The following table contains calculated values of shear modulus, elastic constant C11, minimum optical phonon frequency and elastic constant C13 for 20 crystals of space group P3m1. The calculations were carried out in VASP with r2SCAN.

```
crystal     shear modulus (GPa)  C11 (GPa)  min. optical phonon at Γ (cm⁻¹)  C13 (GPa)
MgHg2Te2S                  13.2      64.43                            14.89         30
CdHg2Te2S                  13.2      65.27                            15.01         30
CdHg2Te2Se                 13.3      64.87                            19.92         29
Cd4TeSe3                   14.5      68.87                            24.70         34
Mg2HgSeS2                  17.6      84.60                            31.61         38
InAlSb2                    26.7      87.79                            40.18         24
Mg4TeS3                    18.7      80.50                            42.17         35
Ga2InSbP2                  38.1     119.10                            42.39         31
AlIn2As3                   33.2     113.22                            44.70         34
Ga2InAs3                   38.2     118.57                            47.81         33
Ga3SbAs2                   40.5     122.65                            48.54         30
Al4SbAs2P                  41.0     131.40                            48.68         34
Al2GaSbP2                  44.2     137.17                            60.08         36
Ga3P2N                     58.4     180.51                            76.29         51
Si3C                       74.9     184.47                           103.94         68
GeC                       161.7     425.84                           104.78         49
YScInN3                   109.8     361.45                           106.23         94
HfWSi                      33.7     207.28                           109.43        144
LaYO3                      37.8     222.43                           119.70         89
SrAlGeH                    43.5     144.20                           121.13         21
```

When the crystals are compared in pairs, the one with the higher minimum optical phonon frequency usually also has the higher elastic constant C11. The trend does not hold everywhere. Compared with GeC, SrAlGeH has a higher minimum optical phonon frequency (121.13 cm⁻¹ against 104.78 cm⁻¹), but its elastic constant C11 is lower (144.20 GPa against 425.84 GPa). A mean minimum optical phonon frequency of 20.36 cm⁻¹ is found for the 4 crystals that contain mercury, and one of 71.30 cm⁻¹ for all the others. Si3C and GeC have nearly the same minimum optical phonon frequency, 103.94 cm⁻¹ and 104.78 cm⁻¹, but clearly different values of elastic constant C11: 184.47 GPa for Si3C and 425.84 GPa for GeC.